This table summarises the surface energy, mean nearest-neighbour distance, work function and density of states near the Fermi level of 7 films that contain hafnium. The values are not measured but were calculated with PBEsol in VASP.

| crystal | crystal structure | film | surface energy (J/m²) | mean nearest-neighbour distance (Å) | work function (eV) | DOS within 0.2 eV of the Fermi level (states/eV per atom) |
|---|---|---|---|---|---|---|
| HfWCN(11-20) | P3m1 | 7.4 Å | 3.1 | 2.0989 | 4.24 | 0.540 |
| HfTaSi2(11-20) | R-3m | 7.3 Å | 2.0 | 2.5225 | 4.49 | 0.541 |
| HfTaC2(110) | P4/mmm | 9.0 Å | 1.8 | 2.1845 | 3.58 | 0.210 |
| Zr3Hf2N5(010) | Immm | 9.1 Å | 1.7 | 2.1898 | 2.23 | 0.399 |
| HfTi2N3(010) | C2/c | 13.8 Å | 3.0 | 2.0859 | 3.11 | 0.435 |
| Hf4CN3(010) | C2/m | 6.4 Å | 3.3 | 2.1359 | 3.47 | 0.486 |
| HfTiSi(001) | Cmcm | 8.6 Å | 1.6 | 2.6448 | 3.91 | 1.290 |

At the extremes of the table are HfTaSi2(11-20), whose work function of 4.49 eV is the largest work function listed, and Zr3Hf2N5(010), whose work function of 2.23 eV is the smallest work function. As a rule, though with some exceptions, the crystals with a higher density of states near the Fermi level are also those with a larger work function. HfTi2N3(010) departs from this tendency. Its density of states near the Fermi level is higher than that of HfTaC2(110) (0.435 states/eV per atom against 0.210 states/eV per atom), yet its work function is smaller (3.11 eV against 3.58 eV). The mean work function is 3.26 eV among the 4 crystals that contain nitrogen and 3.99 eV among those that do not.